**Calculated ionisation energy, electron affinity and band gap of films that contain gallium**

Take 17 films that contain gallium. Their ionisation energy, electron affinity and band gap, as listed below, were obtained from PBE+D3(BJ) calculations in CP2K. All structures had already been relaxed with PBEsol. The values here were calculated on those structures.

| crystal | crystal structure | film | ionisation energy (eV) | electron affinity (eV) | band gap (eV) |
|---|---|---|---|---|---|
| Ga2O3(0001) | R-3c | 9.0 Å | 7.0 | 4.10 | 2.89 |
| GaCuSe2(110) | I-42d | 4.0 Å | 5.5 | 3.52 | 1.95 |
| AgGaS2(110) | I-42d | 6.0 Å | 6.0 | 4.14 | 1.90 |
| AlGaInP3(010) | Imm2 | 4.0 Å | 5.6 | 3.82 | 1.73 |
| GaAlN2(100) | Pmn2_1 | 4.7 Å | 5.5 | 3.80 | 1.71 |
| AlGaB2N4(010) | Cm | 4.2 Å | 5.5 | 3.93 | 1.53 |
| Al2GaInN4(010) | Cm | 8.1 Å | 5.5 | 3.98 | 1.49 |
| InGaZnO4(11-20) | R3m | 8.3 Å | 6.1 | 4.69 | 1.41 |
| AlGa2P3(100) | I-4m2 | 7.7 Å | 5.5 | 4.27 | 1.26 |
| GaInP2(110) | Pmn2_1 | 10.7 Å | 4.7 | 3.45 | 1.21 |
| GaCu2BS4(100) | I-4 | 7.6 Å | 5.3 | 4.13 | 1.20 |
| AlGa4AsP4(100) | Imm2 | 7.8 Å | 5.4 | 4.22 | 1.18 |
| Ga2InAs3(100) | Imm2 | 8.2 Å | 4.9 | 3.85 | 1.03 |
| GaIn2As3(11-20) | P3m1 | 8.4 Å | 4.8 | 3.80 | 1.00 |
| AlGa2As3(010) | Imm2 | 18.1 Å | 5.0 | 4.17 | 0.86 |
| Ga3Sb2As(100) | I-4m2 | 4.2 Å | 4.7 | 3.98 | 0.76 |
| GaIn2N3(11-20) | P3m1 | 5.1 Å | 5.1 | 4.49 | 0.60 |

The ionisation energy and the band gap tend to move together. A higher ionisation energy usually comes with a larger band gap. There can be exceptions. Compare InGaZnO4(11-20) with GaCuSe2(110). The ionisation energy is 6.1 eV for InGaZnO4(11-20) and 5.5 eV for GaCuSe2(110). The band gap is 1.41 eV for InGaZnO4(11-20) and 1.95 eV for GaCuSe2(110). So here the trend breaks, since the band gap of InGaZnO4(11-20) is smaller. Here is another exception. GaIn2N3(11-20) has the higher ionisation energy, 5.1 eV against 4.7 eV for GaInP2(110). Still, its band gap is smaller: 0.60 eV against 1.21 eV.